## Calculated lattice parameter a and density for crystals of the NiAs type

Listed below are 8 crystals of the NiAs type with their lattice parameter a and density, as calculated with LDA in CP2K. The mean atomic mass was not a calculated result. It followed directly from the chemical formula.

```
crystal   a (Å)  density (g/cm³)  mean atomic mass (u)
BN       2.4702            3.914                  12.4
ZrSi     3.6668            5.042                  59.7
NiSe     3.6378            7.977                  68.8
MoAs     3.2782            9.137                  85.4
FeSb     3.9522            8.864                  88.8
CoTe     3.8540            9.232                  93.3
InSb     4.1641            7.202                 118.3
CdTe     4.2191            7.381                 120.0
```

The crystals with the higher mean atomic mass generally also had the larger lattice parameter a. Compared with ZrSi, MoAs had a higher mean atomic mass, 85.4 u against 59.7 u, but a smaller lattice parameter a, 3.2782 Å against 3.6668 Å, contrary to the tendency.